For 11 films with (100) faces that contain sulfur, the band gap and ionisation energy given here were calculated with PBEsol, using GPAW.

```
crystal       crystal structure                   film  band gap (eV)  ionisation energy (eV)
CsCSN(100)                 Pnma                  4.0 Å          4.354                   5.874
CdSO4(100)               Pmn2_1                  9.8 Å          2.941                   7.660
Zn2SeS(100)              Pmn2_1                  5.8 Å          2.532                   6.055
AlPS4(100)                  I-4                  8.3 Å          1.932                   6.426
Bi2SO2(100)              I4/mmm                  7.6 Å          1.605                   4.978
Hf3S2O4(100)                  –  8 Å, S at the surface          1.516                   6.596
GaInS3(100)                C2/m                  8.0 Å          1.482                   6.772
AgAuS(100)                 Cmcm                  8.9 Å          1.050                   5.450
Sn2SeS(100)              Pmn2_1                  6.2 Å          0.624                   4.943
Pb2SeS(100)              Pmn2_1                  6.4 Å          0.515                   4.511
KCuS2(100)                 Cmcm                 10.8 Å          0.358                   4.647
```

- As a rule, though with some exceptions, the crystals with the larger band gaps also have the higher ionisation energies.
- Not every pair follows the pattern. For CsCSN(100) and GaInS3(100), the band gaps are 4.354 eV and 1.482 eV, so CsCSN(100) has the larger band gap, yet the ionisation energies are 5.874 eV and 6.772 eV, and the ionisation energy of CsCSN(100) is the lower one.
- Among the 3 crystals that contain selenium, the ionisation energy averages 5.170 eV, while the others average 6.050 eV.
- The ionisation energy ranges from 4.511 eV for Pb2SeS(100) to 7.660 eV for CdSO4(100).